The minimum direct gaps of 10 crystals with the cubic perovskite structure that contain oxygen have been calculated with LDA (VWN), using FLEUR MaX-R8.1. The results are collected in the following table. Prior to these calculations, all structures were relaxed with PBE. The mean atomic mass is included for reference and follows from the formula rather than from the calculations.

```
crystal  mean atomic mass (u)  minimum direct gap (eV)
PbZrO3                     69                     2.34
SrHfO3                     63                     3.82
PbTiO3                     61                     1.60
SrSnO3                     51                     1.63
BaTiO3                     47                     1.81
SrZrO3                     45                     3.51
CaSnO3                     41                     2.23
SrTiO3                     37                     2.10
CaZrO3                     36                     3.52
CaTiO3                     27                     2.24
```

In this set, the mean atomic mass and the minimum direct gap appear to be unrelated.